The table below collects the formation energy, mean nearest-neighbour distance and density of states near the Fermi level for 7 crystals that contain carbon, computed with r2SCAN+rVV10 in the unnamed plane-wave code. As for the mean atomic mass, that's read straight off the formula rather than computed.

```json
[
  {"crystal": "Sc2AlC2", "structure": "I4/mmm", "mean atomic mass (u)": 28.2, "formation energy (eV/atom)": -0.59, "mean nearest-neighbour distance (Å)": 2.0747, "DOS within 0.2 eV of the Fermi level (states/eV per atom)": 0.51},
  {"crystal": "SiSn3C2", "structure": "P3m1", "mean atomic mass (u)": 68.0, "formation energy (eV/atom)": 0.46, "mean nearest-neighbour distance (Å)": 2.1238, "DOS within 0.2 eV of the Fermi level (states/eV per atom)": 0.27},
  {"crystal": "Hf2VCN2", "structure": "P3m1", "mean atomic mass (u)": 74.7, "formation energy (eV/atom)": -1.48, "mean nearest-neighbour distance (Å)": 2.1696, "DOS within 0.2 eV of the Fermi level (states/eV per atom)": 0.36},
  {"crystal": "NiPd5C2", "structure": "C2", "mean atomic mass (u)": 76.9, "formation energy (eV/atom)": 0.16, "mean nearest-neighbour distance (Å)": 1.9807, "DOS within 0.2 eV of the Fermi level (states/eV per atom)": 0.42},
  {"crystal": "Pd5PtC2", "structure": "C2", "mean atomic mass (u)": 93.9, "formation energy (eV/atom)": 0.16, "mean nearest-neighbour distance (Å)": 2.0492, "DOS within 0.2 eV of the Fermi level (states/eV per atom)": 0.42},
  {"crystal": "Hf4C3O", "structure": "Cmmm", "mean atomic mass (u)": 95.7, "formation energy (eV/atom)": -1.62, "mean nearest-neighbour distance (Å)": 2.2763, "DOS within 0.2 eV of the Fermi level (states/eV per atom)": 0.21},
  {"crystal": "Hf2GaC", "structure": "R-3m", "mean atomic mass (u)": 109.7, "formation energy (eV/atom)": -0.86, "mean nearest-neighbour distance (Å)": 2.4230, "DOS within 0.2 eV of the Fermi level (states/eV per atom)": 0.25}
]
```

Broadly, crystals with a higher density of states near the Fermi level have a smaller mean nearest-neighbour distance, though not every pair follows this. Take Sc2AlC2 and NiPd5C2, though. The density of states near the Fermi level of Sc2AlC2 is higher, 0.51 states/eV per atom to 0.42 states/eV per atom, but its mean nearest-neighbour distance, at 2.0747 Å, is larger than the 1.9807 Å of NiPd5C2.

If we look down the density of states near the Fermi level column, Sc2AlC2 has the highest density of states near the Fermi level, 0.51 states/eV per atom, while Hf4C3O has the lowest density of states near the Fermi level, 0.21 states/eV per atom. Averaging the density of states near the Fermi level over the 3 crystals that contain hafnium gives 0.27 states/eV per atom. Over the others it gives 0.41 states/eV per atom.